For 10 crystals of space group P2/m that contain carbon, I ran PBE calculations in VASP 6.6.1 and collected the density of states near the Fermi level, density, lattice parameter b and lattice parameter a in the table below.

```
crystal    DOS within 0.2 eV of the Fermi level (states/eV per atom)  density (g/cm³)  b (Å)  a (Å)
TiTa2NbC4                                                       0.33             10.4  3.146   5.45
TiTaNb2C4                                                       0.35              8.7  3.144   5.44
TaNbW2C4                                                        0.41             13.2  3.135   5.42
HfTi2MoC4                                                       0.39              8.1  3.122   5.40
MgPbB4C4                                                        0.11              4.8  2.810   4.68
AgAuB4C4                                                        0.25              5.6  2.740   4.65
TlAgB4C4                                                        0.26              5.3  2.771   4.64
CaAl2C2                                                         0.27              2.6  3.193   4.23
CaGa2C2                                                         0.34              4.5  3.279   4.23
CaIn2C2                                                         0.29              5.3  3.545   4.09
```

There is a tendency for the density to be higher where the lattice parameter a is larger. Compare MgPbB4C4 with TlAgB4C4: at 4.68 Å against 4.64 Å, the lattice parameter a of MgPbB4C4 is larger, while its density of 4.8 g/cm³ is lower than the 5.3 g/cm³ of TlAgB4C4. The 3 crystals that contain calcium have a mean lattice parameter a of 4.18 Å, against 5.10 Å for the rest. Of all entries, TiTa2NbC4 has the largest lattice parameter a (5.45 Å), while the lattice parameter a of CaIn2C2 is smallest (4.09 Å).